Lattice parameter a, Drude plasma energy and degree of spin polarisation near the Fermi level of crystals of the CsCl type

Calculations with PBEsol, run in VASP, supplied the lattice parameter a, Drude plasma energy and degree of spin polarisation near the Fermi level of the 6 crystals of the CsCl type collected in the table below.

| crystal | a (Å) | Drude plasma energy (eV) | degree of spin polarisation (%) |
|---|---|---|---|
| MnAu | 3.1372 | 7.13 | 49.9 |
| FeNi | 2.8042 | 6.79 | 78.9 |
| MnPd | 3.0710 | 6.64 | 55.2 |
| MnNi | 2.8693 | 5.59 | 69.6 |
| MnAl | 2.9141 | 4.82 | 85.2 |
| MnZn | 2.9413 | 4.04 | 62.2 |

In most cases, the crystals with the larger lattice parameter a turn out to be the ones with the lower degree of spin polarisation near the Fermi level. MnAl and FeNi go against the tendency: MnAl has the larger lattice parameter a of the two (2.9141 Å against 2.8042 Å), while its degree of spin polarisation near the Fermi level is higher (85.2 % against 78.9 %). At one end of the range stands MnAl, whose degree of spin polarisation near the Fermi level of 85.2 % is the highest here. At the other end is MnAu, with 49.9 %.